## Films with (10-10) faces, calculated mean nearest-neighbour distance and surface energy

The table lists the mean nearest-neighbour distance and surface energy of 9 films with (10-10) faces, calculated with MACE-MPA-0 in MACE 0.3.16.

| crystal | crystal structure | film | mean nearest-neighbour distance (Å) | surface energy (J/m²) |
|---|---|---|---|---|
| TiMoN2(10-10) | P-3m1 | 9.8 Å | 2.075 | 1.446 |
| ScInN2(10-10) | R-3m | 4.7 Å | 2.107 | 1.754 |
| TaNbN2(10-10) | P-3m1 | 5.0 Å | 2.108 | 2.099 |
| V2AlC(10-10) | P6_3/mmc | 7.6 Å | 2.140 | 3.033 |
| CoNi2Si6(10-10) | P-3m1 | 9.8 Å | 2.295 | 1.427 |
| AlP(10-10) | wurtzite | 10.0 Å | 2.325 | 0.778 |
| InP(10-10) | wurtzite | 14.5 Å | 2.553 | 0.520 |
| ZrGe(10-10) | NiAs type | 9.9 Å | 2.725 | 1.133 |
| ZnAl2(10-10) | CdI2 type | 9.7 Å | 2.731 | 0.771 |

Crystals with a larger mean nearest-neighbour distance mostly have a lower surface energy. V2AlC(10-10) goes against this: its mean nearest-neighbour distance is larger than that of TiMoN2(10-10) (2.140 Å against 2.075 Å), yet its surface energy is higher (3.033 J/m² against 1.446 J/m²). Surface energy ranges from 0.520 J/m² for InP(10-10) to 3.033 J/m² for V2AlC(10-10).